# Computed effective electron mass, minimum direct gap and lattice parameter a in crystals of space group Fm-3m that contain fluorine

The following 6 crystals of space group Fm-3m that contain fluorine are listed with their effective electron mass, minimum direct gap and lattice parameter a, as calculated with LDA in the program VASP 6.6.1.

| crystal | electron mass (mₑ) | minimum direct gap (eV) | a (Å) |
|---|---|---|---|
| Cs2YAgF6 | 0.47 | 3.28 | 8.97 |
| CsTlF3 | 0.51 | 2.20 | 9.33 |
| Cs2AgBiF6 | 0.73 | 3.21 | 9.12 |
| Cs2NaBiF6 | 1.26 | 5.20 | 8.93 |
| Cs2NaAlF6 | 0.44 | 7.39 | 8.38 |
| Cs2InBiF6 | 0.36 | 1.42 | 9.44 |

Here the lattice parameter a and the minimum direct gap rank every crystal in exactly opposite positions. The minimum direct gap ranges from 1.42 eV for Cs2InBiF6 to 7.39 eV for Cs2NaAlF6.